**A table of Debye temperature and basal-plane lattice thermal conductivity at 300 K for crystals of space group R-3**

In the following table, 7 crystals of space group R-3 are compared by their Debye temperature and basal-plane lattice thermal conductivity at 300 K, each value calculated with PET-OMat-S in UPET.

```json
[
  {"crystal": "CsAlC2O6", "elastic Debye temperature (K)": 410.93, "basal-plane lattice thermal conductivity at 300 K (W/(m K))": 4},
  {"crystal": "RbAlC2O6", "elastic Debye temperature (K)": 478.58, "basal-plane lattice thermal conductivity at 300 K (W/(m K))": 5},
  {"crystal": "KAlC2O6", "elastic Debye temperature (K)": 549.59, "basal-plane lattice thermal conductivity at 300 K (W/(m K))": 6},
  {"crystal": "MgTiO3", "elastic Debye temperature (K)": 709.50, "basal-plane lattice thermal conductivity at 300 K (W/(m K))": 9},
  {"crystal": "MgSnO3", "elastic Debye temperature (K)": 536.50, "basal-plane lattice thermal conductivity at 300 K (W/(m K))": 10},
  {"crystal": "MgGeO3", "elastic Debye temperature (K)": 667.68, "basal-plane lattice thermal conductivity at 300 K (W/(m K))": 13},
  {"crystal": "MgSiO3", "elastic Debye temperature (K)": 898.15, "basal-plane lattice thermal conductivity at 300 K (W/(m K))": 22}
]
```

Where the Debye temperature is higher, the basal-plane lattice thermal conductivity at 300 K is mostly higher too. For KAlC2O6 and MgSnO3 the tendency does not hold. With 549.59 K, the Debye temperature of KAlC2O6 is higher than the 536.50 K of MgSnO3, yet its basal-plane lattice thermal conductivity at 300 K, 6 W/(m K), is lower than 10 W/(m K). The 3 crystals that contain carbon have a mean Debye temperature of 479.70 K, the others one of 702.96 K.